## Calculated density of states near the Fermi level and work function for films that contain silver

Here are 8 films that contain silver with their density of states near the Fermi level and work function. The values come from optB88-vdW calculations run in VASP. The geometries used here were relaxed with PBE first.

```
crystal	crystal structure	film	DOS within 0.2 eV of the Fermi level (states/eV per atom)	work function (eV)
Ag3Sb(100)	Pmmn	9.8 Å	0.2	4.7
Ag5Te2Se3(110)	–	10 Å, Te at the surface	0.9	5.6
Ag5Se3Br2(110)	–	10 Å, Br at the surface	0.8	6.1
Cu3Ag3Sb2(100)	–	9 Å, Ag at the surface	0.3	4.6
AlAg(11-20)	R-3m	4.4 Å	0.7	4.7
AgSe(110)	–	10 Å, Se at the surface	0.9	6.0
CdAg2(001)	Immm	18.0 Å	0.3	4.4
Li2AgSn(110)	Heusler	9.2 Å	0.4	3.8
```

Density of states near the Fermi level and work function tend to move together here. The crystals with a higher density of states near the Fermi level mostly show a larger work function. Compare Li2AgSn(110) and Ag3Sb(100): Li2AgSn(110) has a density of states near the Fermi level of 0.4 states/eV per atom and Ag3Sb(100) one of 0.2 states/eV per atom, so Li2AgSn(110) has the higher density of states near the Fermi level. Its work function is smaller, though: 3.8 eV for Li2AgSn(110), 4.7 eV for Ag3Sb(100). For the 3 crystals that contain selenium, the density of states near the Fermi level averages 0.9 states/eV per atom. The others average 0.4 states/eV per atom.